The following 10 crystals of space group I-42m are listed with their mean nearest-neighbour distance and minimum direct gap, as calculated with HISS in the unnamed program.

| crystal | mean nearest-neighbour distance (Å) | minimum direct gap (eV) |
|---|---|---|
| ZnAl2Se4 | 2.4050 | 3.616 |
| Mg2AlAgSe4 | 2.4667 | 3.423 |
| Mg2GaAgTe4 | 2.6851 | 2.568 |
| NaZn2AlTe4 | 2.6697 | 2.490 |
| Zn2AlAgTe4 | 2.6460 | 2.422 |
| Zn2AlAuTe4 | 2.6404 | 2.095 |
| ZnCu2GeSe4 | 2.3949 | 1.416 |
| Cu2ZnSnSe4 | 2.4492 | 1.206 |
| AlGaIn2Se4 | 2.5875 | 0.486 |
| AlGaIn2Te4 | 2.8155 | 0.380 |

Knowing the mean nearest-neighbour distance of a crystal in this table says little about its minimum direct gap.